## Results: ionisation energy and minimum direct gap of films that contain selenium

The values of ionisation energy and minimum direct gap shown here for 9 films that contain selenium come from PW91 calculations carried out in GPAW 26.7.0. The crystal structures were relaxed beforehand with PBEsol.

```
crystal	crystal structure	film	ionisation energy (eV)	minimum direct gap (eV)
Zn2TeSe(11-20)	P3m1	8.3 Å	5.53	2.03
Sc2GeTe3Se(100)	Imm2	11.4 Å	4.77	0.84
PbSe(001)	rock salt	15.3 Å	4.41	0.62
Pb2SeS(110)	P4/mmm	9.0 Å	4.33	0.61
Bi2SeO2(101)	I4/mmm	3.7 Å	4.83	1.89
ZnHgSeS(11-20)	P3m1	6.0 Å	5.80	1.64
Zn2SeS(11-20)	R3m	5.8 Å	5.85	2.22
Be3Te2Se(110)	–	12 Å, Se at the surface	5.25	2.12
ZnCdHgSe3(11-20)	P3m1	4.2 Å	5.66	1.73
```

The ionisation energy and the minimum direct gap go roughly together in this table, in that a higher ionisation energy usually comes with a larger minimum direct gap. Comparing ZnHgSeS(11-20) and Be3Te2Se(110) shows an exception. The ionisation energy is higher for ZnHgSeS(11-20) (5.80 eV) than for Be3Te2Se(110) (5.25 eV). The minimum direct gap, however, is smaller for ZnHgSeS(11-20) (1.64 eV) than for Be3Te2Se(110) (2.12 eV). Sc2GeTe3Se(100) and Bi2SeO2(101) have almost the same ionisation energy (4.77 eV and 4.83 eV), but their minimum direct gap differs clearly: 0.84 eV against 1.89 eV. Of all the entries, Zn2SeS(11-20) comes out with the largest minimum direct gap (2.22 eV) and Pb2SeS(110) with the smallest minimum direct gap (0.61 eV). Taking only the 4 crystals that contain zinc, the mean minimum direct gap is 1.91 eV. For the others it is 1.22 eV.